We list below the change in volume per atom and gap between filled and empty levels of 11 carbon-doped crystals that contain oxygen. None of these numbers is measured: all come from r2SCAN calculations run in the unnamed code.

| crystal | crystal structure | defect | change in volume (%) | gap between filled and empty levels (eV) |
|---|---|---|---|---|
| SiO2 | P4_12_12 | C-doped, cell of 48 atoms | -6.065 | 6.3 |
| ZnAlNO | Pca2_1 | C-doped, cell of 32 atoms | 1.095 | 0.9 |
| Bi2SeO2 | I4/mmm | C-doped, cell of 25 atoms | 4.881 | 0.9 |
| Ta2O5 | Cmmm | C-doped, cell of 28 atoms | 0.186 | 1.3 |
| PbTiO3 | P4mm | C-doped, cell of 30 atoms | 0.851 | 0.8 |
| In2Si2O7 | C2/m | C-doped, cell of 44 atoms | 1.183 | 1.6 |
| SrTiO3 | cubic perovskite | C-doped, cell of 40 atoms | 1.367 | 0.5 |
| PbO2 | P4_2/mnm | C-doped, cell of 24 atoms | 2.391 | 0.0 |
| NiO | rock salt | C-doped, cell of 32 atoms | -1.173 | 0.0 |
| ZrSiO4 | I4_1/amd | C-doped, cell of 36 atoms | 1.311 | 1.8 |
| ScTaO4 | P2/c | C-doped, cell of 24 atoms | 2.116 | 1.4 |

Of all the crystals in the table, C-doped Bi2SeO2 has the largest change in volume per atom, 4.881 %, and C-doped SiO2 the smallest, -6.065 %. We find no clear connection between the gap between filled and empty levels and the change in volume per atom of these crystals. The 3 crystals that contain silicon have a mean change in volume per atom of -1.190 %, the others one of 1.464 %.